This table gives calculated values of the work function, surface energy and density of states near the Fermi level for 13 films that contain nitrogen. All values come from PBEsol calculations run in VASP 6.6.1.

```
crystal         crystal structure    film  work function (eV)  surface energy (J/m²)  DOS within 0.2 eV of the Fermi level (states/eV per atom)
Na3N(11-20)                P6/mmm   4.4 Å                 2.3                   0.16                                                       0.33
HfNb2CN2(010)                Imm2   8.8 Å                 2.9                   1.81                                                       0.38
Ti2NbN3(110)               I4/mmm   8.6 Å                 3.0                   1.42                                                       0.48
Zr2VCN2(010)                 Imm2   9.0 Å                 3.0                   1.37                                                       0.38
ZrNb2CN2(001)              I4/mmm  13.3 Å                 3.1                   1.27                                                       0.37
HfTi2N3(001)                 Immm   9.2 Å                 3.3                   2.90                                                       0.34
Ti2N(001)                I4_1/amd   8.8 Å                 3.6                   2.14                                                       0.57
VN(11-20)                 WC type   4.1 Å                 4.1                   3.66                                                       1.01
NbMoN2(11-20)               P-6m2   7.3 Å                 4.1                   2.01                                                       0.41
WMo3N4(11-20)               P-6m2   5.7 Å                 4.3                   2.66                                                       0.57
Ta3NbN4(100)                 Imm2   5.9 Å                 4.4                   3.33                                                       0.60
AlInSbN(11-20)               P3m1   9.7 Å                 4.4                   0.20                                                       0.12
Ga2AsN(110)                  C2/m   6.8 Å                 4.4                   0.98                                                       0.46
```

In most cases, the crystals whose density of states near the Fermi level is higher are also those whose surface energy is higher. Not every pair fits. Take Ti2NbN3(110) (density of states near the Fermi level 0.48 states/eV per atom, surface energy 1.42 J/m²) and HfTi2N3(001) (density of states near the Fermi level 0.34 states/eV per atom, surface energy 2.90 J/m²): Ti2NbN3(110) has the higher density of states near the Fermi level, yet its surface energy is lower. The surface energy ranges from 0.16 J/m² for Na3N(11-20) to 3.66 J/m² for VN(11-20).